# Exercise: comparing mean nearest-neighbour distance and density across crystals of space group Pmmm

We start from a table of 9 crystals of space group Pmmm. For each one it gives the mean nearest-neighbour distance and density, as calculated with PBEsol in SIESTA.

| crystal | mean nearest-neighbour distance (Å) | density (g/cm³) |
|---|---|---|
| Li5MoAsPN | 2.186 | 3.6 |
| Y2PBrCl2 | 2.697 | 3.7 |
| SrCaZrRuO6 | 2.137 | 5.4 |
| Ba2YCu3O7 | 2.080 | 6.5 |
| CdSn2PbTe3Se | 3.040 | 7.1 |
| TiPtSi2 | 2.604 | 8.9 |
| GaNi2Cu2Ag3 | 2.578 | 9.8 |
| Cu3Pt | 2.531 | 13.0 |
| NiCu8Pt3 | 2.578 | 13.0 |

Of the crystals in the table, CdSn2PbTe3Se has the largest mean nearest-neighbour distance, 3.040 Å, and Ba2YCu3O7 the smallest, 2.080 Å. In this table, the mean nearest-neighbour distance and the density show no clear relation.